# Calculated effective electron mass and minimum direct gap for crystals of space group P3m1

Values of effective electron mass and minimum direct gap for 11 crystals of space group P3m1. They were calculated in GPAW 26.7.0 with LDA. Relaxation of the structures was done earlier, with rev-vdW-DF2.

```
crystal     electron mass (mₑ)  minimum direct gap (eV)
PtSnS4                   0.531                    1.322
Sn3Se5S                  0.276                    0.663
Sn2SeS3                  0.333                    0.890
ScGe2SbS5                0.735                    0.810
PtSn2SeS5                0.373                    1.109
W2TeSe3                  0.474                    1.127
W2Mo2Te7Se               0.547                    0.778
Zr2SeS3                  0.658                    0.924
BAs                      0.338                    0.659
Mo2Te3Se                 0.512                    0.837
W4Se7S                   0.544                    1.040
```

No clear trend connects minimum direct gap with effective electron mass for these crystals.